## Crystals of space group P-3m1: density, basal-plane phonon-limited hole mobility at 300 K and lattice parameter a

I calculated the density, basal-plane phonon-limited hole mobility at 300 K and lattice parameter a of 9 crystals of space group P-3m1 with r2SCAN in VASP, and the table below lists the results. Mobilities combine HSE06 bands (VASP) with GGA electron–phonon couplings (Quantum ESPRESSO).

| crystal | density (g/cm³) | basal-plane phonon-limited hole mobility at 300 K (cm²/(V s)) | a (Å) |
|---|---|---|---|
| SrCa2P2 | 2.65 | 7 | 4.7057 |
| SrCa2As2 | 3.43 | 9 | 4.8178 |
| SrCa2Sb2 | 3.72 | 22 | 5.1408 |
| SrMg2P2 | 2.84 | 53 | 4.2938 |
| SrCa2Te3 | 4.45 | 57 | 4.5928 |
| BaMg2As2 | 4.11 | 78 | 4.4870 |
| SrMg2Sb2 | 4.14 | 143 | 4.7240 |
| BaMg2Sb2 | 4.36 | 167 | 4.7955 |
| SrZn2P2 | 4.54 | 210 | 4.0812 |

Of all rows, SrZn2P2 shows the highest basal-plane phonon-limited hole mobility at 300 K, at 210 cm²/(V s). The lowest basal-plane phonon-limited hole mobility at 300 K belongs to SrCa2P2, at 7 cm²/(V s). Where the density is higher, the basal-plane phonon-limited hole mobility at 300 K is usually higher too. The rule is not strict. One exception is SrCa2Te3: its density is higher than that of SrMg2Sb2 (4.45 g/cm³ against 4.14 g/cm³), yet its basal-plane phonon-limited hole mobility at 300 K is lower (57 cm²/(V s) against 143 cm²/(V s)). Down the group (SrCa2P2 7 cm²/(V s), SrCa2As2 9 cm²/(V s), SrCa2Sb2 22 cm²/(V s)) the basal-plane phonon-limited hole mobility at 300 K climbs steadily, with no step going the other way. I split the table: the 4 crystals that contain calcium average 24 cm²/(V s) in basal-plane phonon-limited hole mobility at 300 K, the remaining ones 130 cm²/(V s).